# Crystals that contain copper and their calculated formation energy, elastic constant C33 and Poisson's ratio

Here are 7 crystals that contain copper with their formation energy, elastic constant C33 and Poisson's ratio. Every value comes from an r2SCAN calculation in the unnamed code.

```
crystal,structure,formation energy (eV/atom),C33 (GPa),Poisson's ratio
InCuO2,P6_3/mmc,-1.328,349.6,0.3712
AlCu2Ru,P-3m1,0.089,335.4,0.3198
CuBiO2,R-3m,-0.875,205.7,0.4120
Al2CuAg,P3m1,0.002,200.3,0.3609
CuAuSn2,P-3m1,-0.081,168.6,0.3398
Cu3AsS4,I-42m,-0.307,110.4,0.3108
AlCu2AgTe4,I-42m,-0.223,63.2,0.4150
```

Plot elastic constant C33 against formation energy for this set and you get a scatter without an obvious trend. Looking at elastic constant C33, the range runs from 63.2 GPa for AlCu2AgTe4 up to 349.6 GPa for InCuO2.